What we had here were 10 crystals that contain tungsten, and for each of them we calculated the Poisson's ratio and longitudinal speed of sound with MACE-MPA-0, using MACE 0.3.16.

| crystal | structure | Poisson's ratio | longitudinal speed of sound (km/s) |
|---|---|---|---|
| ZrWN2 | P-6 | 0.3953 | 5.5 |
| Hf3WO8 | C222 | 0.3727 | 5.1 |
| ReW6Mo | P-4m2 | 0.3672 | 4.9 |
| TiNi2W | P4/mmm | 0.3398 | 5.2 |
| TaWMo2 | P2/m | 0.3386 | 5.8 |
| Fe3W | Fm-3m | 0.3384 | 5.2 |
| Ta2W2C3N | Fmm2 | 0.3171 | 6.4 |
| Co7W | Pmm2 | 0.3169 | 5.6 |
| TaWSi2Ge2 | Cm | 0.2181 | 5.9 |
| NaW2S4 | P2/m | 0.1902 | 3.6 |

Looking down the longitudinal speed of sound column, Ta2W2C3N came out on top with 6.4 km/s, while NaW2S4 was at the other end with 3.6 km/s. Here Poisson's ratio did not follow longitudinal speed of sound in either direction in any clear way. The longitudinal speed of sound alone did not settle the Poisson's ratio. TaWMo2 at 5.8 km/s and TaWSi2Ge2 at 5.9 km/s were close in longitudinal speed of sound, yet their Poisson's ratios were 0.3386 and 0.2181. Averaged over the 3 crystals that contain tantalum, the longitudinal speed of sound came to 6.0 km/s, and over the rest to 5.0 km/s.